**A table of elastic constant C12, longitudinal speed of sound, elastic constant C11 and Poisson's ratio for crystals that contain rhodium**

For 8 crystals that contain rhodium, the elastic constant C12, longitudinal speed of sound, elastic constant C11 and Poisson's ratio were calculated with CHGNet 0.3.0 in the chgnet package, and the results are collected below.

| crystal | structure | C12 (GPa) | longitudinal speed of sound (km/s) | C11 (GPa) | Poisson's ratio |
|---|---|---|---|---|---|
| HfRh3B | Pm-3m | 178 | 4.9 | 312 | 0.413 |
| NbRh3 | Cu3Au type | 217 | 5.2 | 278 | 0.402 |
| CeRh3B | Pm-3m | 172 | 4.9 | 271 | 0.445 |
| NdRh3B | Pm-3m | 113 | 4.3 | 229 | 0.417 |
| LaRh3B | Pm-3m | 125 | 4.3 | 210 | 0.440 |
| AlRh | CsCl type | 126 | 5.1 | 188 | 0.362 |
| MgRh2O4 | spinel | 119 | 5.4 | 172 | 0.401 |
| K2NaRhF6 | Fm-3m | 25 | 4.2 | 75 | 0.344 |

The highest elastic constant C11 belongs to HfRh3B (312 GPa) and the lowest to K2NaRhF6 (75 GPa). Crystals with a higher elastic constant C11 tend to have a higher elastic constant C12 as well. NdRh3B and AlRh provide a counterexample. The elastic constant C11 of NdRh3B is higher (229 GPa against 188 GPa), but the elastic constant C12 of NdRh3B is lower (113 GPa against 126 GPa).